Each of the 7 films with (100) faces that contain arsenic in the table was calculated with PET-MAD-S 1.6 in UPET 0.3.1, and the columns give the surface energy and mean nearest-neighbour distance that came out.

| crystal | crystal structure | film | surface energy (J/m²) | mean nearest-neighbour distance (Å) |
|---|---|---|---|---|
| Ba2CdAs2(100) | Cmc2_1 | 9.1 Å | 0.791 | 2.86 |
| Sr2LaTaAs4(100) | C2/m | 14.3 Å | 1.295 | 2.78 |
| GaIn2As3(100) | I-4m2 | 6.2 Å | 0.647 | 2.55 |
| GeAs(100) | I4mm | 16.8 Å | 0.561 | 2.49 |
| BaZnAsF(100) | P4/nmm | 4.2 Å | 0.652 | 2.49 |
| Al2GaAs3(100) | I-4m2 | 4.0 Å | 0.644 | 2.40 |
| CuAsS(100) | Pnma | 11.3 Å | 0.433 | 2.25 |

Sr2LaTaAs4(100) has the highest surface energy in the table, at 1.295 J/m², and CuAsS(100) has the lowest surface energy, at 0.433 J/m². A higher surface energy is usually found in the crystals with a larger mean nearest-neighbour distance, although not in every case. The tendency does not hold for Ba2CdAs2(100) and Sr2LaTaAs4(100). The mean nearest-neighbour distance of Ba2CdAs2(100) is larger, 2.86 Å compared with 2.78 Å, but its surface energy, 0.791 J/m², is lower than that of Sr2LaTaAs4(100), 1.295 J/m².